### Ionisation energy and minimum direct gap of sheets that contain iodine

The values in this table are ionisation energy and minimum direct gap for 8 sheets that contain iodine, calculated in GPAW at the HSE06@PBE level. For the structures themselves, a relaxation with rev-vdW-DF2 was done first, and these calculations start from it.

| crystal | form | ionisation energy (eV) | minimum direct gap (eV) |
|---|---|---|---|
| PbIF | 2 layers | 6.927 | 2.82 |
| TlAuI4 | 2 layers | 6.344 | 0.94 |
| InI | single layer | 5.259 | 2.88 |
| TlI | 3 layers | 5.493 | 2.77 |
| Ge2IN | single layer | 5.438 | 1.48 |
| PbI2 | 2 layers | 6.658 | 3.17 |
| GeSnPI | single layer | 5.422 | 1.54 |
| GeI2 | 2 layers | 6.165 | 2.92 |

Looking at the minimum direct gap, the range runs from 0.94 eV for TlAuI4 up to 3.17 eV for PbI2. I could not see any consistent connection between the minimum direct gaps and the ionisation energies in this set. PbIF and TlI almost match in minimum direct gap (2.82 eV, 2.77 eV), and still the ionisation energy separates them clearly (6.927 eV, 5.493 eV).